This entry records the substitution energy and maximum gap near the Fermi level of 9 arsenic-doped crystals. The values came from HSE06 calculations run in the unnamed plane-wave code.

```
crystal     crystal structure                      defect  substitution energy (eV)  max. gap near the Fermi level (eV)
Ga4SnSb2Te              I-42m  As-doped, cell of 32 atoms                      0.58                                 0.6
In2O3                    R-3c  As-doped, cell of 30 atoms                      2.81                                 1.5
ZrSiO4               I4_1/amd  As-doped, cell of 48 atoms                      9.30                                 2.1
TaNO                   P2_1/c  As-doped, cell of 48 atoms                      6.05                                 2.0
InN                  wurtzite  As-doped, cell of 48 atoms                      2.06                                 0.5
Ga2S3                      Cc  As-doped, cell of 40 atoms                      1.99                                 1.4
Mg3Nb6O11               P-3m1  As-doped, cell of 40 atoms                      6.24                                 0.3
Pt2Bi2O7                Fd-3m  As-doped, cell of 44 atoms                      0.25                                 2.0
LiNbO3                    R3c  As-doped, cell of 40 atoms                      6.18                                 4.4
```

No clear relation between the maximum gap near the Fermi level and the substitution energy was seen in this table. At the top of the range for substitution energy stood As-doped ZrSiO4 with 9.30 eV, and at the bottom stood As-doped Pt2Bi2O7 with 0.25 eV. The mean substitution energy was 5.14 eV among the 6 crystals that contain oxygen and 1.54 eV among the rest. Neutral defects only. Energies are for atoms exchanged with the pure elements.